## Elastic constant C12, transverse speed of sound and elastic constant C44 in crystals that contain phosphorus, calculated values

Calculated data: elastic constant C12, transverse speed of sound and elastic constant C44 of 8 crystals that contain phosphorus. Method: r2SCAN+SOC. Program: unnamed code.

| crystal | structure | C12 (GPa) | transverse speed of sound (km/s) | C44 (GPa) |
|---|---|---|---|---|
| Al4PN3 | P-43m | 122 | 5.7 | 131.25 |
| In4PN3 | P-43m | 95 | 2.7 | 62.28 |
| Sr3BiP | Pm-3m | 6 | 2.3 | 16.14 |
| Ga7Sb3P4 | R3 | 40 | 3.1 | 41.40 |
| Al4SbAsP2 | R3m | 45 | 3.7 | 38.08 |
| Ga4PN3 | P-43m | 115 | 4.0 | 119.30 |
| Ga4SbAsP2 | R3m | 42 | 3.1 | 40.99 |
| In4SbAsP2 | R3m | 39 | 2.3 | 24.71 |

There is a tendency here. Crystals with a higher elastic constant C12 usually have a higher transverse speed of sound. Compare In4PN3 with Ga7Sb3P4. In4PN3 has the higher elastic constant C12 (95 GPa against 40 GPa), but its transverse speed of sound is lower (2.7 km/s against 3.1 km/s). The series Al4SbAsP2 3.7 km/s, Ga4SbAsP2 3.1 km/s, In4SbAsP2 2.3 km/s replaces one element by the next one down its group. The transverse speed of sound decreases every time.